**Summary of longitudinal speed of sound and transverse speed of sound for crystals that contain tungsten**

The table below gives the calculated longitudinal speed of sound and transverse speed of sound of 7 crystals that contain tungsten, obtained with PET-OMat-S in UPET 0.3.1.

```
crystal            longitudinal speed of sound (km/s)  transverse speed of sound (km/s)
Ru3WGe4 (R3)                                      5.0                             2.541
Fe2WMoO8 (P2)                                     5.6                             2.736
ZrAl2W3C2 (P3m1)                                  5.4                             3.000
Hf2TaW2C5 (C2/m)                                  6.0                             3.514
Ta4Cr3WN8 (P-6m2)                                 6.4                             3.666
ZrWN2 (P-6)                                       6.7                             3.696
WMo7N8 (C2/m)                                     7.9                             4.506
```

WMo7N8 has the highest longitudinal speed of sound in the table (7.9 km/s), and Ru3WGe4 the lowest longitudinal speed of sound (5.0 km/s). Crystals with a higher transverse speed of sound tend to have a higher longitudinal speed of sound as well.

Compare ZrAl2W3C2 and Fe2WMoO8: 3.000 km/s against 2.736 km/s for the transverse speed of sound, but 5.4 km/s against 5.6 km/s for the longitudinal speed of sound, so the longitudinal speed of sound of ZrAl2W3C2 is lower despite its higher transverse speed of sound. The mean longitudinal speed of sound is 7.0 km/s for the 3 crystals that contain nitrogen and 5.5 km/s for the others.